Calculated band gap and maximum zone-centre phonon frequency without LO shift of crystals of space group I-4m2

For each of 9 crystals of space group I-4m2, the table gives band gap and maximum zone-centre phonon frequency without LO shift. The values come from calculations with PBEsol, carried out in Quantum ESPRESSO.

| crystal | band gap (eV) | max. phonon at Γ, no LO shift (cm⁻¹) |
|---|---|---|
| PdSiGe | 0.00 | 229 |
| Ga2InSb3 | 0.00 | 209 |
| GaIn2Sb2P | 0.00 | 286 |
| Cd5Te3Se2 | 0.41 | 178 |
| TiSi2C3 | 0.75 | 823 |
| Al2CuAsS2 | 0.84 | 447 |
| Al5As3P2 | 1.29 | 445 |
| LaNbSi2O8 | 2.38 | 1027 |
| SiGeO4 | 3.42 | 862 |

Averaged over the 4 crystals that contain silicon, the band gap is 1.64 eV. Over the others it is 0.51 eV. Crystals with a larger band gap tend to have a higher maximum zone-centre phonon frequency without LO shift. The tendency does not hold in every case. Compare Cd5Te3Se2 and PdSiGe: the former has the larger band gap (0.41 eV against 0.00 eV), but its maximum zone-centre phonon frequency without LO shift is lower (178 cm⁻¹ against 229 cm⁻¹).